## Volume per atom and c-axis Drude plasma energy of crystals of space group R-3m, a worked exercise

Consider the following 11 crystals of space group R-3m. Their volume per atom and c-axis Drude plasma energy were calculated using VASP at the PBEsol level, and the results are given in the table. The mean atomic mass column is obtained from the formula alone, not from the computed results.

| crystal | volume per atom (Å³) | c-axis Drude plasma energy (eV) | mean atomic mass (u) |
|---|---|---|---|
| Sc2AsO | 15.030 | 3.688 | 45.21 |
| Sc2AsS | 18.504 | 5.121 | 49.22 |
| Zr2AlN | 16.122 | 3.960 | 55.86 |
| Sc2AsSe | 19.856 | 4.407 | 60.95 |
| Sc2AsTe | 22.147 | 2.713 | 73.11 |
| NiCuRu2 | 12.317 | 4.571 | 81.09 |
| TiMo3 | 15.275 | 8.079 | 83.93 |
| NiAgRu2 | 13.457 | 4.532 | 92.18 |
| TaMo3 | 15.850 | 7.647 | 117.20 |
| NbW4 | 15.894 | 7.327 | 165.65 |
| W4Mo | 15.657 | 7.750 | 166.26 |

The c-axis Drude plasma energy is highest for TiMo3 (8.079 eV) and lowest for Sc2AsTe (2.713 eV). Crystals with a higher c-axis Drude plasma energy tend, on the whole, to have a higher mean atomic mass as well. This does not hold for every pair. Although the c-axis Drude plasma energy of Sc2AsS (5.121 eV) is higher than that of Sc2AsTe (2.713 eV), the mean atomic mass of Sc2AsS is lower: 49.22 u against 73.11 u. With c-axis Drude plasma energies of 7.647 eV and 7.750 eV, TaMo3 and W4Mo are close in c-axis Drude plasma energy. Their mean atomic masses, however, are 117.20 u and 166.26 u respectively.